Listed below are 10 crystals that contain aluminium with their band gap and volume per atom, as obtained from MS2 calculations in VASP.

| crystal | band gap (eV) | volume per atom (Å³) |
|---|---|---|
| AlInP2 (P3m1) | 1.80 | 22.92 |
| Al3Ga2AsP4 (Imm2) | 1.84 | 20.78 |
| AlGaAsN (R3m) | 0.00 | 16.55 |
| AlBP2 (P3m1) | 0.90 | 15.84 |
| MnAl6 (Cmcm) | 0.00 | 14.94 |
| Ta2AlRu3 (P4/mmm) | 0.00 | 14.73 |
| Al2Ga2PN3 (Pmm2) | 0.00 | 12.70 |
| Al2CoIr (I4/mmm) | 0.00 | 12.43 |
| LaSc2AlO6 (R3) | 4.79 | 11.52 |
| Sc2AlGaO6 (R3) | 4.76 | 10.39 |

Between volume per atom and band gap there is no evident correlation here.